# Elastic constant C11 and Poisson's ratio for a set of crystals of two elements

Calculations with EAM in LAMMPS give the elastic constant C11 and Poisson's ratio of the 8 crystals of two elements listed here.

```
crystal   structure  C11 (GPa)  Poisson's ratio
NiAg           P3m1      163.3            0.354
CoCu       I4_1/amd      185.8            0.313
MgAg3    Cu3Au type       96.7            0.385
Mg7Ti         Fm-3m       61.2            0.311
ZrPd5         F-43m      231.3            0.383
TiCu      CsCl type      125.3            0.361
Ag2Au7        P-31m      205.4            0.406
Ta3Mo5        Im-3m      354.7            0.318
```

Of the crystals in the table, Ag2Au7 has the highest Poisson's ratio at 0.406, and Mg7Ti has the lowest, at 0.311. The Poisson's ratio does not follow the elastic constant C11 in any clear way for these crystals.